For 14 films that contain iodine, the mean nearest-neighbour distance and minimum direct gap were calculated with PBEsol using GPAW and are given below.

```
crystal          crystal structure                     film  mean nearest-neighbour distance (Å)  minimum direct gap (eV)
CsRbSiI5Br(010)               Imm2                   11.9 Å                                 2.86                      0.3
CsI(001)                 rock salt                   11.5 Å                                 3.79                      3.9
CsI3(010)                     Pnma                   13.6 Å                                 3.13                      1.9
CsBaI3(010)                   Pnma                    7.9 Å                                 3.42                      3.5
In3Tl2I5(001)                    –  12 Å, Tl at the surface                                 3.24                      1.6
CuI(10-10)                wurtzite                    3.6 Å                                 2.50                      1.8
Cs2SnI6(111)                 Fm-3m                   13.3 Å                                 3.11                      0.2
KNaI2(11-20)                  R-3m                    4.7 Å                                 3.11                      3.7
Li3ICl2(100)                I4/mmm                    3.9 Å                                 2.45                      3.5
InI(001)                      Cmcm                   11.7 Å                                 3.19                      1.4
Rb2IBr(110)                 P4/mmm                   10.6 Å                                 3.47                      4.0
Na3Li2I5(110)                    –  11 Å, Li at the surface                                 2.99                      3.2
Ba2ICl3(001)                     –    9 Å, I at the surface                                 3.07                      4.2
Zn2AsI(11-20)                 P3m1                    4.2 Å                                 2.42                      2.9
```

A plot of the minimum direct gap against the mean nearest-neighbour distance would show no clear trend for this set. CsI(001) shows the largest mean nearest-neighbour distance in the table, 3.79 Å, while Zn2AsI(11-20) shows the smallest, 2.42 Å. Although the mean nearest-neighbour distance of Cs2SnI6(111) (3.11 Å) is close to that of Ba2ICl3(001) (3.07 Å), their minimum direct gap differs clearly: 0.2 eV against 4.2 eV.